### Volume per atom, density and minimum direct gap of crystals that contain sulfur

The volume per atom, density and minimum direct gap in the following table were computed in VASP with SCAN, for 10 crystals that contain sulfur.

```
crystal,structure,volume per atom (Å³),density (g/cm³),minimum direct gap (eV)
Ca3SeS2,P-6m2,24.4,2.99,3.0
Al2CdS4,I-4,22.5,3.10,3.5
Mg4Te2SeS,P-42m,28.5,3.37,2.4
Sc2CdS4,spinel,22.3,3.52,1.3
Zn2SeS,P-4m2,20.9,4.80,2.1
InS,Pnnm,24.9,4.90,2.1
Sn2SO5,C2/m,14.4,5.03,3.1
Cd2SeS,P-4m2,26.8,5.19,1.2
MgPbSeS,P-6m2,23.3,6.10,1.4
Sn4Pb2Se5S,Cm,28.0,6.50,0.2
```

As a rule, a larger minimum direct gap goes with a lower density in this table, with some exceptions. Compare Sn2SO5 and Sc2CdS4: the minimum direct gap is larger for Sn2SO5 (3.1 eV, against 1.3 eV), but the density is higher (5.03 g/cm³, against 3.52 g/cm³).